## Computed band gaps of crystals of space group Pbam that contain oxygen

The following band gaps of 6 crystals of space group Pbam that contain oxygen were calculated with VASP 6.6.1 at the PBEsol level. All crystal structures are those relaxed with PBE before the present runs. The mean atomic mass needs no calculation of the crystal and is derived from the formula alone.

```
crystal  mean atomic mass (u)  band gap (eV)
KCO2                    20.78          2.711
Ta2O5                   63.13          2.916
HfCd2O4                 66.76          1.276
TiCd2O4                 48.10          1.351
Nb2O5                   37.97          2.427
Cd2SiO4                 45.27          0.856
```

Among these crystals, the largest band gap belongs to Ta2O5 and the smallest band gap to Cd2SiO4. Sorting by mean atomic mass does not bring the band gaps into any clear order.